### Values of formation energy, net spin moment per atom and volume per atom in crystals that contain silicon

Below you will find 7 crystals that contain silicon, each with its formation energy, net spin moment per atom and volume per atom as calculated in VASP with rVV10.

| crystal | formation energy (eV/atom) | net moment per atom (μB) | volume per atom (Å³) |
|---|---|---|---|
| Cr2SiGeTe6 (R3) | -0.109 | 0.600 | 28.85 |
| Cr2SiGeSe6 (R3) | -0.383 | 0.600 | 22.98 |
| Cr2SiGeS6 (R3) | -0.641 | 0.600 | 19.54 |
| Hf3Co3Si2Ge (P-6) | -0.669 | 0.083 | 14.91 |
| Nb3Co3Si2Ge (P-6) | -0.498 | 0.160 | 13.96 |
| TiSi3SnC3 (P3m1) | 0.051 | 0.038 | 13.68 |
| MnCoNiSi (F-43m) | -0.297 | 1.143 | 11.49 |

The volume per atom is largest for Cr2SiGeTe6 (28.85 Å³) and smallest for MnCoNiSi (11.49 Å³). There is no clear pattern linking the net spin moment per atom to the volume per atom in these data. Look at Cr2SiGeS6 19.54 Å³, Cr2SiGeSe6 22.98 Å³, Cr2SiGeTe6 28.85 Å³, where just one element goes down the periodic table within its group. The volume per atom increases throughout. The 3 crystals that contain chromium have a mean volume per atom of 23.79 Å³, the others one of 13.51 Å³.

Whether all of these crystals can be made is not something these calculations show. Some of them exist only on paper.